Computed effective electron mass, formation energy and minimum direct gap: crystals of space group Pmm2

For this exercise we took 7 crystals of space group Pmm2 and calculated their effective electron mass, formation energy and minimum direct gap with PBEsol, using Quantum ESPRESSO 7.5. The results are in the table.

| crystal | electron mass (mₑ) | formation energy (eV/atom) | minimum direct gap (eV) |
|---|---|---|---|
| ZnCdSeS | 0.10 | -0.65 | 0.89 |
| Ba2ScNbO6 | 0.82 | -3.19 | 1.24 |
| ZrTiSn2O6 | 0.32 | -2.42 | 1.55 |
| KLaTi2O6 | 0.60 | -3.17 | 2.08 |
| BaSrHfTiO6 | 0.65 | -3.35 | 2.61 |
| Al2GaBN4 | 0.40 | -1.01 | 2.93 |
| BaZr2SnO6 | 0.77 | -2.93 | 2.98 |

When we sorted the crystals by formation energy, the effective electron mass mostly went the other way: where the formation energy was higher, the effective electron mass was usually smaller. Not all crystals followed this. Compared with BaSrHfTiO6, Ba2ScNbO6 had a higher formation energy, -3.19 eV/atom against -3.35 eV/atom, and still a larger effective electron mass, 0.82 mₑ against 0.65 mₑ. The formation energy was highest for ZnCdSeS at -0.65 eV/atom and lowest for BaSrHfTiO6 at -3.35 eV/atom. We should add that not every crystal in this list is known to be makeable. Calculations like ours do not show this, and some of the crystals exist only on paper.